The table lists the formation energy and density of states near the Fermi level of 6 crystals of space group C2/m, calculated with r2SCAN in GPAW. No calculation enters the mean atomic mass, which is fixed by the chemical formula.

```
crystal    formation energy (eV/atom)  mean atomic mass (u)  DOS within 0.2 eV of the Fermi level (states/eV per atom)
LiZr2S4                       -1.8291                  45.4                                                        0.3
In2Pd3Bi2                     -0.3717                 138.1                                                        0.4
Zr4CuAg                       -0.1134                  89.4                                                        0.6
Ag2Pt3                         0.0167                 160.2                                                        0.7
NiRuMo                         0.1105                  85.2                                                        1.0
InSb                           0.1389                 118.3                                                        0.5
```

InSb has the highest formation energy in the table, and LiZr2S4 has the lowest formation energy. Crystals with a higher formation energy tend to have a higher density of states near the Fermi level as well. Compared with Ag2Pt3, InSb has a higher formation energy (0.1389 eV/atom against 0.0167 eV/atom) but a lower density of states near the Fermi level (0.5 states/eV per atom against 0.7 states/eV per atom), contrary to the trend.